### Table of effective electron mass and band gap: single layers

The table below lists the effective electron mass and band gap of 6 single layers. I calculated all values with r2SCAN in the unnamed plane-wave code. The geometries come from a prior relaxation with r2SCAN+rVV10.

```
crystal     electron mass (mₑ)  band gap (eV)
ScInTe3                    0.3          0.849
CrH2O2                     0.7          1.150
PtSn2Se3S3                 1.0          1.265
NiIClO8                    0.7          2.100
MoO3                       0.7          2.212
PbO                        0.6          2.791
```

In this table PtSn2Se3S3 has the largest effective electron mass, 1.0 mₑ, and ScInTe3 the smallest, 0.3 mₑ. I looked for a connection between the band gap and the effective electron mass but see none that is clear.